The table below has 7 crystals of space group R-3m that contain carbon in it. The columns are lattice parameter a and Fermi velocity. None of it is measured. It all comes from PBE runs in SIESTA.

```
crystal,a (Å),mean Fermi velocity (×10⁵ m/s)
ScVC2,3.0763,4.1
ZrMoC2,3.1970,4.9
ScTiC2,3.1709,5.5
Ti2CO,3.0437,4.5
TiVC2,3.0008,4.1
ZrTaC2,3.2370,7.2
Zr2CN,3.2948,8.0
```

- There are 3 crystals here that contain zirconium. On average their Fermi velocity is 6.7 ×10⁵ m/s, against 4.5 ×10⁵ m/s for the remaining ones.
- Put the lattice parameter a next to the Fermi velocity. Mostly, when one goes up, so does the other.
- The trend isn't perfect. Compare ScVC2 with Ti2CO. Lattice parameter a: 3.0763 Å and 3.0437 Å. Fermi velocity: 4.1 ×10⁵ m/s and 4.5 ×10⁵ m/s. So ScVC2 has the larger lattice parameter a, but its Fermi velocity is lower.